# Survey of films that contain sodium with respect to minimum direct gap and electron affinity

The following table contains 16 films that contain sodium. For each, the minimum direct gap and electron affinity were computed with HSE06@PBE in GPAW 26.7.0. The crystal structures used in these calculations had previously been relaxed with PBEsol.

\begin{tabular}{lrrrr}
\hline
crystal & crystal structure & film & minimum direct gap (eV) & electron affinity (eV) \\
\hline
NaLiSb2Se4(010) & Cm & 5.7 Å & 1.07 & 4.1 \\
NaF(110) & rock salt & 13.1 Å & 6.97 & 1.1 \\
NaBiSeS(11-20) & R3m & 6.1 Å & 1.28 & 3.8 \\
NaInI2(010) & – & 12 Å, Na at the surface & 1.91 & 2.5 \\
Cs2NaBr3(11-20) & P-3m1 & 9.5 Å & 4.97 & 1.4 \\
NaBr(001) & rock salt & 8.9 Å & 5.40 & 1.8 \\
NaBiS2(010) & Fdd2 & 5.8 Å & 1.54 & 3.7 \\
Na5Br2Cl3(100) & C2/m & 18.2 Å & 5.66 & 1.7 \\
NaLiY2Se4(010) & C2/m & 6.1 Å & 2.30 & 2.7 \\
NaSb(001) & P2\_1/c & 5.5 Å & 1.69 & 2.2 \\
NaN3(100) & C2/m & 8.9 Å & 5.46 & 0.9 \\
NaLiGa2Te4(100) & I-4 & 10.1 Å & 2.34 & 3.4 \\
BaNaBi(10-10) & P-62m & 22.3 Å & 0.80 & 2.2 \\
NaLaCd4P4(100) & P2/m & 7.0 Å & 1.69 & 2.9 \\
NaInSe2(11-20) & R-3m & 6.0 Å & 1.82 & 3.5 \\
Na2O(111) & antifluorite & 12.8 Å & 3.03 & 1.3 \\
\hline
\end{tabular}

A larger minimum direct gap mostly goes together with a smaller electron affinity in this table. One departure from the trend concerns NaInSe2(11-20) and BaNaBi(10-10). With a minimum direct gap of 1.82 eV, NaInSe2(11-20) lies above BaNaBi(10-10) at 0.80 eV, but its electron affinity, 3.5 eV, is larger than that of BaNaBi(10-10), 2.2 eV. The comparison of NaLiGa2Te4(100) with NaSb(001) gives a further counterexample. Here NaLiGa2Te4(100) has the larger minimum direct gap (2.34 eV versus 1.69 eV), and its electron affinity, at 3.4 eV, is nevertheless larger than the value of 2.2 eV for NaSb(001). For the 4 crystals that contain selenium, the electron affinity averages 3.5 eV. The corresponding figure for the other crystals is 2.1 eV. The electron affinity ranges from 0.9 eV for NaN3(100) to 4.1 eV for NaLiSb2Se4(010).